This table gives calculated values of the maximum zone-centre phonon frequency without LO shift and band gap for 17 crystals that contain caesium. All calculations were carried out with PBEsol in VASP 6.6.1.

```
crystal,structure,"max. phonon at Γ, no LO shift (cm⁻¹)",band gap (eV)
Cs2YAsSe,P-6m2,223,0.000
Cs2InAgBr6,Fm-3m,169,0.000
CsSr2AsI2,P-6m2,167,0.595
CsCrS2,R-3m,306,0.640
Cs2S3,Cmc2_1,460,1.328
Cs2PbCl6,Fm-3m,263,1.336
Cs2PdBr4,P4/mmm,252,1.433
CsTiTlH6,P3m1,1574,1.524
CsRbZrI6,F-43m,180,1.622
CsAu3S2,P-3m1,341,1.710
CsCu2Cl3,Cmcm,292,1.938
Cs2AlAgCl6,Fm-3m,315,2.056
CsAg2I3,Cmcm,153,2.218
Cs4SnS4,P-43m,321,2.324
CsRbIBr,P4/mmm,84,3.823
CsSrBr3,cubic perovskite,176,4.161
Cs2Ca2BrCl5,Cmmm,267,5.032
```

Knowing the band gap of a crystal in this table tells us little about its maximum zone-centre phonon frequency without LO shift. The 5 crystals that contain bromine have a mean band gap of 2.890 eV, compared with 1.441 eV for the others.